Films that contain oxygen compared by electron affinity, ionisation energy and band gap

Below, electron affinity, ionisation energy and band gap for 11 films that contain oxygen. All of it was calculated in SIESTA 5.4.2 at the BLYP level. Structure relaxation was done first, with PBE, and the values here build on those structures.

| crystal | crystal structure | film | electron affinity (eV) | ionisation energy (eV) | band gap (eV) |
|---|---|---|---|---|---|
| TiSiO4(100) | Cmmm | 9.4 Å | 6.6 | 7.185 | 0.62 |
| TiGeO4(010) | Cmmm | 13.0 Å | 6.1 | 7.415 | 1.31 |
| Li2NbBiO6(11-20) | R-3 | 5.3 Å | 5.5 | 6.485 | 1.03 |
| MgV2O6(010) | C2/m | 6.9 Å | 4.4 | 7.262 | 2.83 |
| MgAlGaO4(11-20) | R3m | 7.9 Å | 3.1 | 5.513 | 2.39 |
| YTaO4(010) | C2/c | 11.1 Å | 3.1 | 6.741 | 3.68 |
| Al2O3(100) | C2/m | 5.8 Å | 2.5 | 6.818 | 4.36 |
| Li2ZrO3(010) | C2/c | 13.6 Å | 2.2 | 5.033 | 2.86 |
| Lu2Si2O7(110) | C2/m | 16.0 Å | 2.1 | 6.236 | 4.13 |
| YAlO3(11-20) | R-3c | 10.6 Å | 2.0 | 6.163 | 4.14 |
| LaAsO3(001) | P2_1/m | 6.1 Å | 1.5 | 4.685 | 3.16 |

As the electron affinity goes up, the band gap mostly goes down. The trend fails for Al2O3(100) and LaAsO3(001). Al2O3(100) leads in electron affinity, 2.5 eV to 1.5 eV, and yet its band gap of 4.36 eV is larger than the 3.16 eV of LaAsO3(001). Compare YTaO4(010) with Li2ZrO3(010) as well. The electron affinity is larger for YTaO4(010), 3.1 eV against 2.2 eV, yet the band gap of YTaO4(010) is larger: 3.68 eV against 2.86 eV for Li2ZrO3(010). Averaged over the 3 crystals that contain aluminium, the band gap is 3.63 eV, against 2.45 eV for the rest. Al2O3(100) has the largest band gap in the table, 4.36 eV, while TiSiO4(100) has the smallest, 0.62 eV.